**Table of net spin moment per atom, volume per atom and band gap on the k-point mesh: crystals that contain ruthenium**

I computed the net spin moment per atom, volume per atom and band gap on the k-point mesh for 9 crystals that contain ruthenium with PBE+U, using VASP 6.6.1, and collect the results in the following table. Zero stands for any gap under 0.1 eV. The mean atomic mass is not a result of my calculations. It follows directly from the formula.

| crystal | net moment per atom (μB) | volume per atom (Å³) | mean atomic mass (u) | gap on the k-point mesh (eV) |
|---|---|---|---|---|
| Gd6GaRu2 (Immm) | 4.89 | 26.2 | 135.0 | 0.00 |
| Eu2IrRuGe2 (Pmc2_1) | 2.38 | 20.4 | 123.7 | 0.00 |
| GdGaRu6Ge5 (P6mm) | 0.53 | 16.0 | 92.0 | 0.00 |
| Ba3NiRuO7 (I4mm) | 0.29 | 14.9 | 57.0 | 0.00 |
| Ba3NiRuO6 (C2/c) | 0.00 | 15.7 | 60.7 | 0.12 |
| Ba3CoRu2O9 (P-3m1) | 0.27 | 13.7 | 54.5 | 0.27 |
| TaMn2RuO8 (Imm2) | 0.25 | 11.3 | 43.3 | 0.37 |
| Ba2FeRuO6 (P-3m1) | 0.20 | 13.7 | 52.8 | 0.43 |
| Sr3MnRu2O9 (P6_3mc) | 0.00 | 13.0 | 44.3 | 0.64 |

The mean band gap on the k-point mesh is 0.30 eV among the 6 crystals that contain oxygen and 0.00 eV among the others. In most cases, the crystal with the larger band gap on the k-point mesh has the lower mean atomic mass. Not every pair follows this. For Ba3NiRuO6 the band gap on the k-point mesh is 0.12 eV and for Ba3NiRuO7 it is 0.00 eV, so Ba3NiRuO6 has the larger band gap on the k-point mesh, yet the mean atomic mass of Ba3NiRuO6, 60.7 u, is higher than that of Ba3NiRuO7, 57.0 u.